## Table of maximum atomic spin moment and gap between filled and empty levels for point defects in crystals that contain oxygen

The table lists maximum atomic spin moment and gap between filled and empty levels for 15 point defects in crystals that contain oxygen, calculated at the PBE level with CP2K 2026.2. Structures used here come from an earlier relaxation with PBEsol.

```json
[
  {"crystal": "Sc3PO7", "crystal structure": "R3m", "defect": "14.3% F", "max. spin moment of an atom (μB)": 0.3, "gap between filled and empty levels (eV)": 0.084},
  {"crystal": "LiMgVO4", "crystal structure": "Cmcm", "defect": "Pt-doped, cell of 28 atoms", "max. spin moment of an atom (μB)": 0.3, "gap between filled and empty levels (eV)": 0.218},
  {"crystal": "LuScTa2O8", "crystal structure": "P2", "defect": "Ta interstitial, cell of 25 atoms", "max. spin moment of an atom (μB)": 0.5, "gap between filled and empty levels (eV)": 0.129},
  {"crystal": "HfCdAs2O8", "crystal structure": "I-4m2", "defect": "Ge-doped, cell of 36 atoms", "max. spin moment of an atom (μB)": 0.1, "gap between filled and empty levels (eV)": 0.000},
  {"crystal": "SrSc2ZrO6", "crystal structure": "Pmc2_1", "defect": "Sc interstitial, cell of 41 atoms", "max. spin moment of an atom (μB)": 0.6, "gap between filled and empty levels (eV)": 0.195},
  {"crystal": "HfTi3O8", "crystal structure": "C222", "defect": "V-doped, cell of 36 atoms", "max. spin moment of an atom (μB)": 1.0, "gap between filled and empty levels (eV)": 0.123},
  {"crystal": "YAlO3", "crystal structure": "R-3c", "defect": "25% Cd", "max. spin moment of an atom (μB)": 0.1, "gap between filled and empty levels (eV)": 0.000},
  {"crystal": "BiFeO3", "crystal structure": "R3c", "defect": "Pb-doped, cell of 30 atoms", "max. spin moment of an atom (μB)": 3.9, "gap between filled and empty levels (eV)": 0.000},
  {"crystal": "SrTiO3", "crystal structure": "R3m", "defect": "25% V", "max. spin moment of an atom (μB)": 0.8, "gap between filled and empty levels (eV)": 0.000},
  {"crystal": "Li2VAlO4", "crystal structure": "Pmmn", "defect": "Li-on-V antisite, cell of 32 atoms", "max. spin moment of an atom (μB)": 1.6, "gap between filled and empty levels (eV)": 0.000},
  {"crystal": "Ta2O5", "crystal structure": "C2/c", "defect": "5% N", "max. spin moment of an atom (μB)": 0.8, "gap between filled and empty levels (eV)": 0.284},
  {"crystal": "HfO2", "crystal structure": "Pca2_1", "defect": "12.5% N", "max. spin moment of an atom (μB)": 0.9, "gap between filled and empty levels (eV)": 0.897},
  {"crystal": "Sc2GaInO6", "crystal structure": "R3", "defect": "Ga vacancy, cell of 39 atoms", "max. spin moment of an atom (μB)": 0.5, "gap between filled and empty levels (eV)": 0.052},
  {"crystal": "AlGaCu2O4", "crystal structure": "P-3m1", "defect": "Mn-doped, cell of 32 atoms", "max. spin moment of an atom (μB)": 4.0, "gap between filled and empty levels (eV)": 0.000},
  {"crystal": "Li2SiO3", "crystal structure": "Cmc2_1", "defect": "In-doped, cell of 36 atoms", "max. spin moment of an atom (μB)": 0.3, "gap between filled and empty levels (eV)": 0.041}
]
```

Knowing the maximum atomic spin moment of a crystal here says little about its gap between filled and empty levels. Averaged over the 3 crystals that contain hafnium, the gap between filled and empty levels is 0.340 eV, compared with 0.084 eV for the rest.